Table of densities of states near the Fermi level for crystals of space group I-4m2

The values below are calculated, not measured. They give the densities of states near the Fermi level of 11 crystals of space group I-4m2, from PBEsol runs in FLEUR MaX-R8.1. The calculations do not give the mean atomic mass. We obtain it from the formula.

```
crystal	mean atomic mass (u)	DOS within 0.2 eV of the Fermi level (states/eV per atom)
HfVNiSi2	68.86	0.95
CaCoNiAs2	61.51	0.78
CoNi2Pd3Si3	64.43	0.66
TaCoNiSi2	70.95	0.64
BaNiAgP2	73.17	0.63
MnCoB2	33.87	0.62
Ag3Pd3Sb2	110.80	0.49
HfNiRuSi2	78.88	0.45
HfPdRuSi2	88.43	0.40
Ni3Pt3Si2Ge	98.90	0.31
ZrTiSe4	75.83	0.25
```

The table shows a trend. When the density of states near the Fermi level is higher, the mean atomic mass is mostly lower. Compare Ag3Pd3Sb2 and ZrTiSe4: density of states near the Fermi level 0.49 states/eV per atom and 0.25 states/eV per atom, mean atomic mass 110.80 u and 75.83 u. Here the crystal with the higher density of states near the Fermi level has the higher mean atomic mass, against the trend. Split the table in two. The 7 crystals that contain nickel have a mean density of states near the Fermi level of 0.63 states/eV per atom. The remaining ones average 0.44 states/eV per atom.